**Computed density of states near the Fermi level, degree of spin polarisation near the Fermi level and maximum atomic spin moment of crystals of space group Immm**

Calculated density of states near the Fermi level, degree of spin polarisation near the Fermi level and maximum atomic spin moment are given here for 6 crystals of space group Immm. The method is PBE, and the program is VASP. The crystal structures had been relaxed beforehand with PBEsol.

| crystal | DOS within 0.2 eV of the Fermi level (states/eV per atom) | degree of spin polarisation (%) | max. spin moment of an atom (μB) |
|---|---|---|---|
| Ni2Pt | 1.5 | 68.94 | 0.69 |
| Hf2TiSe6 | 0.5 | 57.93 | 0.55 |
| Hf2TiS6 | 0.4 | 55.15 | 0.30 |
| AlCo2Ir | 1.0 | 54.75 | 1.58 |
| BaY2MnO5 | 0.2 | 46.08 | 3.81 |
| CrGa4 | 0.3 | 32.19 | 2.04 |

In most pairs of crystals, the one with the higher degree of spin polarisation near the Fermi level also has the higher density of states near the Fermi level. One exception is Hf2TiSe6. Its degree of spin polarisation near the Fermi level of 57.93 % exceeds the 54.75 % of AlCo2Ir. Its density of states near the Fermi level, 0.5 states/eV per atom, is nevertheless lower than the 1.0 states/eV per atom of AlCo2Ir.